Formation energy and volume per atom of crystals that contain germanium from calculation

We calculated the formation energy and volume per atom of 14 crystals that contain germanium with SevenNet-l3i5 in SevenNet 0.13.0, and the table collects the results.

| crystal | formation energy (eV/atom) | volume per atom (Å³) |
|---|---|---|
| Si3Ge3N8 (R-3m) | -0.4981 | 9.30 |
| Hf4SiGeN8 (C2/m) | -1.1341 | 12.02 |
| Co3PdSi3Ge (R3) | -0.4475 | 12.13 |
| TiGe4SnO12 (C2) | -1.8342 | 13.67 |
| Co3PtSiGe3 (Pm) | -0.3495 | 13.84 |
| W2MoSi5Ge (Cm) | -0.3322 | 14.00 |
| LiPt2Ge (Heusler) | -0.5479 | 14.17 |
| Cu2Ge (antifluorite) | 0.1393 | 15.36 |
| NiPdPt2Ge4 (P2_1) | -0.4430 | 16.04 |
| ZnGeAs2 (P-4m2) | -0.1596 | 23.60 |
| Si2Ge3Sn (Pmn2_1) | 0.0457 | 24.21 |
| GeSnSe2 (R-3m) | -0.3231 | 25.43 |
| SiGe2Pb (R3m) | 0.1903 | 27.18 |
| Ge5Sn3 (P-43m) | 0.0125 | 27.63 |

Comparing any two crystals, the one with the larger volume per atom usually has the higher formation energy too. GeSnSe2 and Cu2Ge go against this tendency: GeSnSe2 has the larger volume per atom (25.43 Å³ against 15.36 Å³), yet its formation energy, -0.3231 eV/atom, is lower than that of Cu2Ge, 0.1393 eV/atom. TiGe4SnO12 and Si3Ge3N8 form a further exception: TiGe4SnO12 has the larger volume per atom (13.67 Å³ against 9.30 Å³), yet its formation energy of -1.8342 eV/atom is lower than the -0.4981 eV/atom of Si3Ge3N8. The volume per atom is 13.67 Å³ for TiGe4SnO12 and 13.84 Å³ for Co3PtSiGe3, nearly the same. The formation energy, however, is -1.8342 eV/atom for TiGe4SnO12 and -0.3495 eV/atom for Co3PtSiGe3. A mean volume per atom of 22.73 Å³ holds for the 4 crystals that contain tin, against 15.76 Å³ for the rest.